For 10 point defects in crystals that contain cobalt, I calculated the maximum atomic spin moment, defect formation energy and density of states near the Fermi level with PBEsol in the unnamed plane-wave code. The results are in the table below.

| crystal | crystal structure | defect | max. spin moment of an atom (μB) | defect formation energy (eV) | DOS within 0.4 eV of the Fermi level (states/eV per atom) |
|---|---|---|---|---|---|
| MnCoSb6 | C2/m | Co-on-Mn antisite, cell of 32 atoms | 2.2 | -0.9 | 0.40 |
| FeCo8Ni3 | P-31m | Co-on-Ni antisite (site 2 of 2), cell of 36 atoms | 2.4 | 0.0 | 1.07 |
| CoCu2Ag | Pmm2 | Co-on-Cu antisite (site 1 of 2), cell of 32 atoms | 1.7 | 0.3 | 0.87 |
| Fe2CoNi4Pd | Pmmm | Ni-on-Fe antisite, cell of 32 atoms | 2.8 | 0.4 | 0.91 |
| LaCoSi | P4/nmm | Si-on-Co antisite, cell of 24 atoms | 0.4 | 0.9 | 0.73 |
| FeCo | CsCl type | B interstitial, cell of 33 atoms | 2.7 | 1.1 | 0.74 |
| FeCoB | Fmmm | B vacancy, cell of 35 atoms | 1.9 | 1.6 | 0.87 |
| MnCo4Ni3 | P-4m2 | Ni vacancy (next to 8 Co, 2 Mn and 2 Ni), cell of 31 atoms | 2.8 | 2.1 | 1.26 |
| MnCoB2 | I-4m2 | Mn vacancy, cell of 31 atoms | 1.4 | 2.6 | 0.68 |
| TiCoF6 | Fm-3m | F vacancy, cell of 31 atoms | 2.5 | 4.1 | 0.45 |

As far as this table shows, the defect formation energy gives no clear indication of the density of states near the Fermi level. The defect formation energy is highest for the F vacancy in TiCoF6 and lowest for the Co-on-Mn antisite in MnCoSb6, at 4.1 eV and -0.9 eV.